Table 1 gives calculated values of formation energy, density of states near the Fermi level, density and volume per atom for 12 crystals that contain bismuth. The calculations used LDA and were run in VASP 6.6.1.

| crystal | formation energy (eV/atom) | DOS within 0.2 eV of the Fermi level (states/eV per atom) | density (g/cm³) | volume per atom (Å³) |
|---|---|---|---|---|
| BiSb (wurtzite) | 0.1794 | 0.4 | 7.00 | 39.22 |
| AuBiTe2 (P3m1) | 0.0935 | 0.3 | 7.90 | 34.76 |
| Ag3Bi (Cu3Au type) | 0.0866 | 0.3 | 11.63 | 19.01 |
| InIrBi (half-Heusler) | -0.0605 | 0.4 | 12.78 | 22.36 |
| LiPbBi (half-Heusler) | -0.1247 | 0.3 | 7.47 | 31.36 |
| AuPd2Bi (Heusler) | -0.1968 | 0.4 | 14.83 | 17.32 |
| PtBi (NiAs type) | -0.2671 | 0.4 | 15.08 | 22.25 |
| K2TaBiS6 (P4/mmm) | -0.6698 | 0.5 | 4.38 | 25.02 |
| Ba2BiSbS6 (Fm-3m) | -0.9756 | 0.3 | 5.06 | 26.17 |
| RuBiO3 (cubic perovskite) | -1.0788 | 0.8 | 10.04 | 11.84 |
| TiPb2BiO6 (Fm-3m) | -1.8943 | 0.2 | 9.34 | 13.64 |
| Ca2TiBiO6 (Fm-3m) | -2.6026 | 0.2 | 5.44 | 13.22 |

Crystals with a larger volume per atom tend to have a higher formation energy. The trend does not hold for Ba2BiSbS6 relative to Ag3Bi. The volume per atom is larger for Ba2BiSbS6 (26.17 Å³) than for Ag3Bi (19.01 Å³). The formation energy of Ba2BiSbS6 (-0.9756 eV/atom) is nonetheless lower than that of Ag3Bi (0.0866 eV/atom). The comparison of K2TaBiS6 with AuPd2Bi gives a further counterexample. Although K2TaBiS6 has a larger volume per atom than AuPd2Bi (25.02 Å³ against 17.32 Å³), its formation energy is lower (-0.6698 eV/atom against -0.1968 eV/atom). Across the table, the formation energy is highest for BiSb and lowest for Ca2TiBiO6. The two values are 0.1794 eV/atom and -2.6026 eV/atom. Averaged over the 3 crystals that contain oxygen, the formation energy is -1.8586 eV/atom. For the rest of the table the mean is -0.2150 eV/atom.